# Minimum optical phonon frequency, volume per atom and maximum zone-centre phonon frequency without LO shift of crystals that contain aluminium

We ran PET-OMat-S calculations in UPET 0.3.1 for 11 crystals that contain aluminium. The table shows the resulting minimum optical phonon frequency, volume per atom and maximum zone-centre phonon frequency without LO shift.

| crystal | structure | min. optical phonon at Γ (cm⁻¹) | volume per atom (Å³) | max. phonon at Γ, no LO shift (cm⁻¹) |
|---|---|---|---|---|
| AlGaW2S8 | Cm | 74.51 | 19.21 | 434.55 |
| Al7Sn | P4/mmm | 76.25 | 18.13 | 283.35 |
| Al2TeN | R-3m | -180.31 | 15.75 | 333.05 |
| TiNb3Al2Cu6 | P-3m1 | 61.17 | 14.48 | 262.86 |
| MnAl2CoPt4 | R-3m | 31.03 | 14.45 | 260.58 |
| Al5NiCu2 | Pmm2 | 69.19 | 13.97 | 353.22 |
| Ti2Al3NiRu4 | P4mm | 69.93 | 13.79 | 368.80 |
| Al2Fe | I4/mmm | 254.11 | 12.75 | 458.93 |
| YAlN2 | I4_1/amd | -289.98 | 12.00 | 630.13 |
| Al4InPN6 | P3m1 | -239.86 | 11.61 | 783.40 |
| Al2MoO6 | P-31m | 254.02 | 9.55 | 792.91 |

- MnAl2CoPt4 has the lowest maximum zone-centre phonon frequency without LO shift of all entries. Al2MoO6 has the highest maximum zone-centre phonon frequency without LO shift.
- As a rule, a larger volume per atom comes with a lower maximum zone-centre phonon frequency without LO shift. There may be exceptions.
- Not all crystals follow it. AlGaW2S8 has a larger volume per atom than MnAl2CoPt4, 19.21 Å³ versus 14.45 Å³. Its maximum zone-centre phonon frequency without LO shift, however, is higher: 434.55 cm⁻¹ versus 260.58 cm⁻¹.
- The mean maximum zone-centre phonon frequency without LO shift is 582.19 cm⁻¹ for the 3 crystals that contain nitrogen. It is 401.90 cm⁻¹ for the remaining crystals.

Look at the sign of each phonon frequency. The program prints an imaginary frequency as a negative value. Such a value shows that the structure is not stable in this form.